Shown below are 9 crystals of space group Pm-3m that contain boron with their density, lattice parameter a and formation energy. All values were calculated with MACE-MPA-0 using MACE.

| crystal | density (g/cm³) | a (Å) | formation energy (eV/atom) |
|---|---|---|---|
| GdNi3B | 8.681 | 4.0377 | -0.3790 |
| YB6 | 3.667 | 4.1142 | -0.4163 |
| GdB6 | 5.288 | 4.1162 | -0.4671 |
| CaB6 | 2.475 | 4.1293 | -0.4202 |
| GdRh3B | 10.527 | 4.2210 | -0.7691 |
| Ti3AlB | 3.988 | 4.2270 | -0.3952 |
| B4P3N | 3.258 | 4.2458 | 0.8636 |
| GdPd3B | 9.961 | 4.3309 | -0.6019 |
| Ga3InB | 6.150 | 4.4879 | 0.3203 |

The largest lattice parameter a in the table belongs to Ga3InB (4.4879 Å), the smallest to GdNi3B (4.0377 Å). There is no obvious connection here between the lattice parameter a and the formation energy.